The table below lists the degree of spin polarisation near the Fermi level, net spin moment per atom and product of resistivity and mean free path of 9 crystals that contain copper, calculated with PBE in VASP. The mean atomic mass in the table is not a calculated result but follows directly from the chemical formula.

| crystal | degree of spin polarisation (%) | net moment per atom (μB) | mean atomic mass (u) | resistivity × mean free path (×10⁻¹⁶ Ω m²) |
|---|---|---|---|---|
| NiCuPt2 (P-6m2) | 65.95 | 0.3 | 128.10 | 6.959 |
| Co2Cu2Pt (R3m) | 66.80 | 0.7 | 88.01 | 6.948 |
| CoCuPd (P3m1) | 66.75 | 0.7 | 76.30 | 7.420 |
| CoCu2Ru (Heusler) | 42.56 | 0.8 | 71.77 | 8.893 |
| TiCoCuPd (P4mm) | 21.82 | 0.0 | 69.19 | 21.943 |
| CoCu (I4_1/amd) | 67.09 | 0.8 | 61.24 | 8.020 |
| CoNi2Cu2 (I4/mmm) | 72.10 | 0.5 | 60.68 | 7.330 |
| AlNiCu3 (R3m) | 18.71 | 0.1 | 55.26 | 8.813 |
| AlCo2Cu (P3m1) | 57.88 | 0.8 | 52.10 | 9.461 |

Sorting the table by degree of spin polarisation near the Fermi level shows the product of resistivity and mean free path generally decreasing, with some exceptions. The tendency does not hold for CoCu and NiCuPt2. The degree of spin polarisation near the Fermi level is 67.09 % for CoCu and 65.95 % for NiCuPt2, while the product of resistivity and mean free path is 8.020 ×10⁻¹⁶ Ω m² and 6.959 ×10⁻¹⁶ Ω m² respectively, so the product of resistivity and mean free path of CoCu is larger. TiCoCuPd tops the table for product of resistivity and mean free path with 21.943 ×10⁻¹⁶ Ω m², while Co2Cu2Pt comes last with 6.948 ×10⁻¹⁶ Ω m².